### The net spin moment per atom and band gap on the k-point mesh of crystals of space group Cmcm

Calculations with PBE+U in VASP 6.6.1 supplied the net spin moment per atom and band gap on the k-point mesh for the 7 crystals of space group Cmcm listed here. Zero stands for any gap under 0.1 eV.

```
crystal,net moment per atom (μB),gap on the k-point mesh (eV)
CsK2CrO3,0.0,1.5
MnSO4,0.0,4.0
RbMgCrF7,0.2,2.1
Sr3NiRu2O9,0.4,0.3
In2Ni2O5,0.4,0.5
RbK2Mn2O4,0.8,0.1
Eu4Pd5P5,2.0,0.0
```

The spread in band gap on the k-point mesh is bounded by Eu4Pd5P5, at 0.0 eV, and MnSO4, at 4.0 eV. As a rule, though not without exceptions, the band gap on the k-point mesh falls as the net spin moment per atom rises. The trend fails for RbMgCrF7 against CsK2CrO3: RbMgCrF7 leads in net spin moment per atom (0.2 μB against 0.0 μB), but its band gap on the k-point mesh is larger (2.1 eV against 1.5 eV).